## Properties of crystals that contain rubidium: volume per atom and density

In the following table, 8 crystals that contain rubidium are compared by their volume per atom and density, as calculated with PBE in VASP 6.6.1.

| crystal | structure | volume per atom (Å³) | density (g/cm³) |
|---|---|---|---|
| RbIr3 | Cu3Au type | 18.0 | 15.26 |
| RbSi8 | Cmmm | 21.0 | 2.73 |
| RbAl3 | Fm-3m | 23.9 | 2.89 |
| RbZrBr2 | P4/mmm | 27.1 | 5.16 |
| RbAl2 | P6/mmm | 29.8 | 2.59 |
| RbSi | CsCl type | 34.0 | 2.77 |
| Rb3N2 | P4/mmm | 45.0 | 2.10 |
| Cs2Rb | cubic Laves | 112.5 | 1.73 |

Among these crystals, Cs2Rb shows the largest volume per atom (112.5 Å³), while RbIr3 shows the smallest (18.0 Å³). There is a general tendency for the volume per atom to be smaller when the density is higher.

Against this tendency, the volume per atom of RbZrBr2 is larger than that of RbSi8, 27.1 Å³ as opposed to 21.0 Å³, even though RbZrBr2 has the higher density of the two (5.16 g/cm³ as opposed to 2.73 g/cm³). Between the two, RbZrBr2 has more room per atom yet the higher density. Heavier atoms are the reason: on average 84.1 u for RbZrBr2 and 34.5 u for RbSi8.